### Effective hole mass, volume per atom, effective electron mass and band gap in crystals of space group Cm

The effective hole mass, volume per atom, effective electron mass and band gap of 13 crystals of space group Cm were calculated with PBEsol, using VASP, and are collected in the table.

| crystal | hole mass (mₑ) | volume per atom (Å³) | electron mass (mₑ) | band gap (eV) |
|---|---|---|---|---|
| TaVMoO8 | 2.24 | 13.250 | 1.12 | 1.1 |
| Sc2GaN3 | 0.46 | 12.559 | 0.62 | 1.4 |
| Si3PbC4 | 0.61 | 12.037 | 0.46 | 1.5 |
| Y3AlN4 | 0.60 | 15.406 | 0.31 | 1.7 |
| GaInB2N4 | 0.69 | 9.291 | 0.31 | 1.9 |
| AlGa2BAs4 | 0.14 | 20.256 | 0.31 | 0.5 |
| YAl3Ga2N6 | 1.48 | 11.865 | 0.25 | 2.4 |
| YAl2Ga2InP6 | 0.79 | 22.599 | 0.22 | 1.2 |
| ScIn3B2N6 | 0.32 | 11.627 | 0.19 | 0.5 |
| AlGa2In2AsP4 | 0.19 | 22.591 | 0.09 | 1.0 |
| MgCd5TeSe5 | 0.21 | 28.783 | 0.07 | 0.6 |
| NaGaHg2Se3S | 0.18 | 26.732 | 0.06 | 0.4 |
| Zn3HgTe3Se | 0.12 | 28.069 | 0.05 | 0.3 |

Among the entries, the largest band gap belongs to YAl3Ga2N6, at 2.4 eV, and the smallest to Zn3HgTe3Se, at 0.3 eV. The data show a tendency for the effective hole mass to be larger in crystals whose band gap is larger. Comparing Y3AlN4 with TaVMoO8 gives a counterexample. The band gap of Y3AlN4 (1.7 eV) exceeds that of TaVMoO8 (1.1 eV), while the effective hole mass of Y3AlN4 (0.60 mₑ) is smaller than that of TaVMoO8 (2.24 mₑ). Si3PbC4 and YAl2Ga2InP6 do not follow the tendency either. The band gap of Si3PbC4 (1.5 eV) is larger than that of YAl2Ga2InP6 (1.2 eV), and the effective hole mass of Si3PbC4 (0.61 mₑ) is nevertheless smaller than that of YAl2Ga2InP6 (0.79 mₑ). Averaged over the 3 crystals that contain selenium, the band gap is 0.4 eV. For the remaining crystals, the mean is 1.3 eV.